This table gathers calculated elastic constant C11, elastic constant C12 and volume per atom for 8 crystals of three elements. The calculations were done in SevenNet with SevenNet-l3i5.

```
crystal	structure	C11 (GPa)	C12 (GPa)	volume per atom (Å³)
Co2ReGe	Heusler	224.7	281.45	12.6
TaIn6Mo	P4/mmm	129.4	136.98	20.7
ZrAlN2	P-3m1	396.9	114.09	10.9
Si4PbC5	I-4	301.3	103.91	11.7
LaAlGe	I4_1md	111.4	53.66	23.7
V4AlTe8	F-43m	61.2	33.32	26.7
AlGa2As3	I-4m2	105.8	31.08	23.8
BaTiSb2	I4/mmm	61.5	30.17	31.3
```

The volume per atom spans from 10.9 Å³ for ZrAlN2 to 31.3 Å³ for BaTiSb2. On the whole, the volume per atom goes down as the elastic constant C11 goes up: where the elastic constant C11 is higher, the volume per atom tends to be smaller. Not every pair fits. BaTiSb2 has an elastic constant C11 of 61.5 GPa and V4AlTe8 one of 61.2 GPa, so the elastic constant C11 of BaTiSb2 is higher, but the volume per atom of BaTiSb2 is larger: 31.3 Å³, compared with 26.7 Å³ for V4AlTe8.